**Maximum zone-centre phonon frequency without LO shift and minimum optical phonon frequency of crystals that contain zinc from calculation**

For 8 crystals that contain zinc, the table reports maximum zone-centre phonon frequency without LO shift and minimum optical phonon frequency. All entries come from SevenNet-l3i5 calculations run in SevenNet.

| crystal | structure | max. phonon at Γ, no LO shift (cm⁻¹) | min. optical phonon at Γ (cm⁻¹) |
|---|---|---|---|
| ZnIn2SnO6 | R-3 | 612.3 | 99.2 |
| ZnCoPdPt | Pmm2 | 183.4 | 60.7 |
| Zn5TeS4 | I-4m2 | 295.2 | 44.5 |
| ZnCu2SiO4 | P-3m1 | 743.0 | 40.6 |
| ZnAlFe2Co4 | P4/nmm | 320.1 | 86.3 |
| CdZnS2 | P3m1 | 305.5 | 53.1 |
| Zn3Bi2 | Pn-3m | 103.2 | -46.8 |
| Zn2Fe3Co3C2 | P4mm | 723.9 | 47.1 |

At 743.0 cm⁻¹, the maximum zone-centre phonon frequency without LO shift of ZnCu2SiO4 is the highest listed. Zn3Bi2 sits at the other end with 103.2 cm⁻¹. Here, minimum optical phonon frequency and maximum zone-centre phonon frequency without LO shift show no consistent connection. A negative phonon frequency in the table represents an imaginary frequency. This shows that the structure is not stable in its present form. Calculations like these say nothing about whether all the crystals can be made. Some of them exist only on paper.